# Table of bulk moduli for crystals of space group Cm

The table below lists bulk moduli for 11 crystals of space group Cm. These are calculated values, obtained with PET-OMat-S+D3(BJ) using UPET 0.3.1. Keep in mind that the average atomic mass is simply worked out from the formula and involves no calculation of the crystal.

| crystal | bulk modulus (GPa) | mean atomic mass (u) |
|---|---|---|
| CsRbK2Se6 | 17 | 77.04 |
| BiSb3Te3S3 | 34 | 105.32 |
| Bi4TeSe3S2 | 35 | 126.46 |
| BiSbSe2S | 35 | 104.15 |
| HfPt2Se5S | 43 | 110.62 |
| Ga2In2Sb3As | 48 | 101.16 |
| WMo4S10 | 58 | 59.22 |
| Al5Ga3Sb2As6 | 65 | 64.82 |
| AlGa2In2AsP4 | 72 | 59.49 |
| ScAl2Ga2InN6 | 165 | 36.44 |
| Si7SnC8 | 202 | 25.71 |

On the whole, the mean atomic mass goes down as the bulk modulus goes up: where the bulk modulus is higher, the mean atomic mass is usually lower. HfPt2Se5S and CsRbK2Se6 are a case where the trend breaks. Although HfPt2Se5S has the higher bulk modulus, at 43 GPa versus 17 GPa, its mean atomic mass is higher, at 110.62 u versus 77.04 u. Si7SnC8 has the highest bulk modulus, at 202 GPa, while CsRbK2Se6 has the lowest, at 17 GPa.